**Calculated outward shift of the neighbours and maximum shift of a host atom for point defects in crystals that contain lutetium**

We calculated outward shift of the neighbours and maximum shift of a host atom for 8 point defects in crystals that contain lutetium. All values come from PBE calculations carried out in VASP.

\begin{tabular}{lrrrr}
\hline
crystal & crystal structure & defect & mean outward shift of neighbours (Å) & max. shift of a host atom (Å) \\
\hline
LuAl8Cu4 & I4/mmm & Al-on-Cu antisite, cell of 26 atoms & 0.040 & 0.066 \\
Li2LuIn & Heusler & Lu vacancy, cell of 31 atoms & -0.395 & 0.395 \\
RbLuSe2 & R-3m & Se vacancy, cell of 27 atoms & -0.008 & 0.060 \\
LaLuTe6 & – & Te vacancy (next to 4 La and 1 Lu), sheet, cell of 31 atoms & 0.124 & 0.247 \\
LuNi4Sn & F-43m & Lu vacancy, cell of 23 atoms & -0.083 & 0.507 \\
LuAlO3 & Cm & Al vacancy (4-fold site), cell of 29 atoms & 0.291 & 0.397 \\
Lu2TaNbSi4O16 & P-4m2 & O vacancy (site 2 of 4), cell of 23 atoms & -0.248 & 0.258 \\
Ba2LuNbO6 & Fm-3m & Lu-on-Ba antisite, cell of 30 atoms & -0.059 & 0.581 \\
\hline
\end{tabular}

Among these crystals, the Al vacancy in LuAlO3 has the largest outward shift of the neighbours, 0.291 Å, and the Lu vacancy in Li2LuIn has the smallest, -0.395 Å. Within this set, there is no evident tendency linking maximum shift of a host atom with outward shift of the neighbours. Although the maximum shift of a host atom of the Lu vacancy in Li2LuIn (0.395 Å) is close to that of the Al vacancy in LuAlO3 (0.397 Å), the two differ noticeably in outward shift of the neighbours, with -0.395 Å against 0.291 Å.